Defect formation energy and maximum shift of a host atom in point defects in crystals that contain aluminium, computed values

The table lists 7 point defects in crystals that contain aluminium. For each one it gives the defect formation energy and maximum shift of a host atom. All values were calculated with PBEsol in GPAW 26.7.0.

```
crystal      crystal structure                                                               defect  defect formation energy (eV)  max. shift of a host atom (Å)
Al2Ga2PdGe                 R3m                   Ga-on-Al antisite (10-fold site), cell of 24 atoms                           0.2                            0.0
AlIr3               Cu3Au type                                  Ir-on-Al antisite, cell of 32 atoms                          -0.7                            0.0
Ti2TaNbAl12               Pmmm                           Al vacancy (site 1 of 6), cell of 31 atoms                           2.5                            0.1
Al2GaAs3                    Cm                           As vacancy (site 1 of 6), cell of 35 atoms                           3.7                            0.5
ZrAl2Ga                 I4/mmm                                  Al-on-Zr antisite, cell of 36 atoms                           2.9                            0.0
Al4As3P                   Amm2                           As vacancy (site 2 of 2), cell of 31 atoms                           3.8                            0.3
TiAl4Mo                   Amm2  Ti vacancy, −1% biaxial strain in the (010) plane, cell of 35 atoms                           1.8                            0.2
```

As a rule, a larger maximum shift of a host atom comes with a higher defect formation energy. There may be exceptions. Take the Ti vacancy in TiAl4Mo and the Al-on-Zr antisite in ZrAl2Ga. The maximum shift of a host atom of the Ti vacancy in TiAl4Mo is larger (0.2 Å vs. 0.0 Å), but its defect formation energy is lower (1.8 eV vs. 2.9 eV). This goes against the trend. The Ir-on-Al antisite in AlIr3 has the lowest defect formation energy of all entries. The As vacancy in Al4As3P has the highest defect formation energy. The defects are neutral. Their energies are for atoms exchanged with the pure elements.